Results for crystals of space group P2/m: minimum direct gap and effective electron mass

With Quantum ESPRESSO 7.5, the minimum direct gap and effective electron mass were computed at the PBE+D3(BJ) level for 8 crystals of space group P2/m, which are collected in the following table. No calculation is required for the mean atomic mass, which is fixed by the formula.

```
crystal   minimum direct gap (eV)  mean atomic mass (u)  electron mass (mₑ)
ZnCdCl4                     3.676                 53.27                0.37
MgPb3I8                     2.547                138.43                0.39
MgZnH4O4                    3.324                 15.77                0.39
GeSn3S8                     0.995                 57.10                0.51
CdPbI4                      2.510                137.87                0.51
AuBiH4O4                    2.636                 47.40                0.93
GeSnS4                      1.049                 53.26                0.52
Mg2Br3Cl                    4.614                 53.96                0.31
```

Crystals with a larger effective electron mass tend to have a smaller minimum direct gap. Against this tendency, the minimum direct gap of AuBiH4O4 (2.636 eV) is larger than that of GeSn3S8 (0.995 eV), even though the effective electron mass of AuBiH4O4 (0.93 mₑ) is larger than that of GeSn3S8 (0.51 mₑ).